Work function and density of states near the Fermi level in films with (100) faces that contain germanium

The table below lists the work function and density of states near the Fermi level of 9 films with (100) faces that contain germanium, all calculated with PBE in CP2K 2026.2. The atomic positions and cell shapes were optimized in advance with another method, PBEsol.

```
crystal,crystal structure,film,work function (eV),DOS within 0.2 eV of the Fermi level (states/eV per atom)
LaPd2Ge2(100),I4/mmm,8.7 Å,3.785,0.624
TiNiGe2(100),Pmn2_1,7.8 Å,4.258,0.597
TiGeSb(100),P4/nmm,9.2 Å,4.304,0.711
NiGe(100),Pnma,8.0 Å,4.372,0.567
WGe2(100),I4/mmm,14.9 Å,4.732,0.472
Pt2SiGe(100),Pmn2_1,7.2 Å,4.773,0.407
WSiGe(100),P4/nmm,8.1 Å,4.775,0.553
NiPd2IrGe2(100),P4/nmm,5.6 Å,4.779,0.561
Si3GeC2(100),Imm2,4.7 Å,5.257,0.554
```

In general, the density of states near the Fermi level is lower where the work function is larger, with some exceptions. The comparison of NiPd2IrGe2(100) with WGe2(100) runs against this pattern. Although NiPd2IrGe2(100) has a larger work function (4.779 eV versus 4.732 eV), its density of states near the Fermi level of 0.561 states/eV per atom is higher than that of WGe2(100) (0.472 states/eV per atom). The 3 crystals that contain silicon have a mean work function of 4.935 eV, compared with 4.372 eV for the others.